The table lists the transverse speed of sound, mean nearest-neighbour distance, shear modulus and linear thermal expansion coefficient at 300 K of 10 crystals that contain gallium, calculated with PET-OMAD-S in UPET 0.3.1.

```json
[
  {"crystal": "LiGaSi", "structure": "half-Heusler", "transverse speed of sound (km/s)": 3.458, "mean nearest-neighbour distance (Å)": 2.532, "shear modulus (GPa)": 42, "linear thermal expansion at 300 K (×10⁻⁶/K)": 15},
  {"crystal": "ScGa2Cu3O6", "structure": "C2/m", "transverse speed of sound (km/s)": 3.078, "mean nearest-neighbour distance (Å)": 1.882, "shear modulus (GPa)": 54, "linear thermal expansion at 300 K (×10⁻⁶/K)": 5},
  {"crystal": "Ga3AlAs4", "structure": "P-43m", "transverse speed of sound (km/s)": 2.756, "mean nearest-neighbour distance (Å)": 2.455, "shear modulus (GPa)": 37, "linear thermal expansion at 300 K (×10⁻⁶/K)": 6},
  {"crystal": "Al2GaSb2P", "structure": "Cm", "transverse speed of sound (km/s)": 2.700, "mean nearest-neighbour distance (Å)": 2.465, "shear modulus (GPa)": 31, "linear thermal expansion at 300 K (×10⁻⁶/K)": 4},
  {"crystal": "AlGaInAs3", "structure": "Imm2", "transverse speed of sound (km/s)": 2.481, "mean nearest-neighbour distance (Å)": 2.492, "shear modulus (GPa)": 30, "linear thermal expansion at 300 K (×10⁻⁶/K)": 4},
  {"crystal": "GaInF6", "structure": "R-3", "transverse speed of sound (km/s)": 2.475, "mean nearest-neighbour distance (Å)": 1.922, "shear modulus (GPa)": 28, "linear thermal expansion at 300 K (×10⁻⁶/K)": 25},
  {"crystal": "GaRh", "structure": "CsCl type", "transverse speed of sound (km/s)": 2.408, "mean nearest-neighbour distance (Å)": 2.587, "shear modulus (GPa)": 62, "linear thermal expansion at 300 K (×10⁻⁶/K)": 13},
  {"crystal": "Al3GaSb4", "structure": "Pm", "transverse speed of sound (km/s)": 2.407, "mean nearest-neighbour distance (Å)": 2.654, "shear modulus (GPa)": 26, "linear thermal expansion at 300 K (×10⁻⁶/K)": 4},
  {"crystal": "GaPt", "structure": "P2_13", "transverse speed of sound (km/s)": 1.896, "mean nearest-neighbour distance (Å)": 2.588, "shear modulus (GPa)": 54, "linear thermal expansion at 300 K (×10⁻⁶/K)": 13},
  {"crystal": "GaInCdTe4", "structure": "I-4", "transverse speed of sound (km/s)": 1.683, "mean nearest-neighbour distance (Å)": 2.691, "shear modulus (GPa)": 17, "linear thermal expansion at 300 K (×10⁻⁶/K)": 7}
]
```

As a tendency, the mean nearest-neighbour distance and the transverse speed of sound move in opposite directions. LiGaSi has a larger mean nearest-neighbour distance than GaInF6, 2.532 Å against 1.922 Å. Its transverse speed of sound is nevertheless higher, 3.458 km/s against 2.475 km/s. Averaged over the 3 crystals that contain indium, the transverse speed of sound is 2.213 km/s. The remaining crystals average 2.672 km/s. Of all entries, LiGaSi has the highest transverse speed of sound (3.458 km/s) and GaInCdTe4 the lowest transverse speed of sound (1.683 km/s).